### Computed volume per atom, density, electron–phonon coupling constant and basal-plane phonon-limited resistivity at 300 K across crystals that contain iridium

Using the unnamed code with PBEsol, we calculated the volume per atom, density, electron–phonon coupling constant and basal-plane phonon-limited resistivity at 300 K of 12 crystals that contain iridium. The results are tabulated here.

\begin{tabular}{lrrrrr}
\hline
crystal & structure & volume per atom (Å³) & density (g/cm³) & electron–phonon coupling λ & basal-plane phonon-limited resistivity at 300 K (μΩ cm) \\
\hline
IrO2 & rutile & 10.51 & 11.809 & 0.2 & 6.9 \\
NbIr3 & P6\_3/mmc & 14.62 & 19.015 & 0.2 & 9.5 \\
Cu3Ir & P6\_3/mmc & 12.11 & 13.126 & 0.3 & 16.7 \\
Al5Ir & I4/mcm & 16.48 & 5.494 & 0.3 & 41.6 \\
Nb2Al3Ir & P6\_3/mmc & 15.26 & 8.322 & 0.4 & 56.2 \\
IrRu3 & P-6m2 & 13.50 & 15.234 & 0.4 & 7.1 \\
ZrIr3 & P6\_3/mmc & 15.32 & 18.104 & 0.5 & 19.2 \\
Pt2RhIr & P3m1 & 14.45 & 19.688 & 0.5 & 10.9 \\
ScIrSi3 & I4mm & 16.04 & 6.656 & 0.5 & 40.0 \\
CaIrSi3 & I4mm & 17.09 & 6.150 & 0.5 & 32.7 \\
Ga4CuIr & I422 & 15.22 & 9.721 & 0.8 & 26.6 \\
Pt3Ir & P-6m2 & 14.88 & 21.692 & 0.9 & 20.0 \\
\hline
\end{tabular}

The data show a tendency for basal-plane phonon-limited resistivity at 300 K to be higher where volume per atom is larger. This does not hold for CaIrSi3 and Nb2Al3Ir: CaIrSi3 has the larger volume per atom (17.09 Å³ against 15.26 Å³), but its basal-plane phonon-limited resistivity at 300 K is lower (32.7 μΩ cm against 56.2 μΩ cm).